Results for crystals of space group R-3m: elastic constant C13, elastic constant C33, elastic constant C44 and elastic constant C12

Calculations with MACE-MPA-0 in MACE gave the elastic constant C13, elastic constant C33, elastic constant C44 and elastic constant C12 shown below for 15 crystals of space group R-3m.

| crystal | C13 (GPa) | C33 (GPa) | C44 (GPa) | C12 (GPa) |
|---|---|---|---|---|
| In3AgO2 | 36.9 | 34.30 | 1 | 42.3 |
| Hg2AsBr | 33.7 | 51.60 | 5 | 42.4 |
| Sn7Se5S2 | 42.6 | 65.15 | 33 | 31.3 |
| Lu2BiSb | 43.4 | 86.00 | 46 | 32.5 |
| TiSn3S8 | 25.7 | 88.07 | 23 | 30.5 |
| Pd5Ge2 | 107.3 | 113.02 | 30 | 184.8 |
| YSb5O12 | 51.0 | 143.19 | 37 | 60.3 |
| TiCu | 95.8 | 184.75 | 41 | 103.3 |
| ZrCdN2 | 103.1 | 214.47 | 2 | 137.1 |
| Mg4SnO5 | 66.8 | 294.76 | 27 | 87.3 |
| AlInCo4Ru2 | 137.3 | 317.46 | 29 | 171.8 |
| Cr7Mo6 | 139.1 | 321.30 | 63 | 145.6 |
| ScAl3Cd2O8 | 99.7 | 342.38 | 55 | 101.4 |
| ZrTi4N5 | 169.6 | 424.88 | 172 | 144.0 |
| RuMoN2 | 193.8 | 450.82 | 58 | 238.9 |

The elastic constant C44 ranges from 1 GPa for In3AgO2 to 172 GPa for ZrTi4N5. Most crystals with a higher elastic constant C33 also show a higher elastic constant C44. ZrCdN2 departs from the tendency relative to Sn7Se5S2: a higher elastic constant C33 (214.47 GPa against 65.15 GPa) with a lower elastic constant C44 (2 GPa against 33 GPa).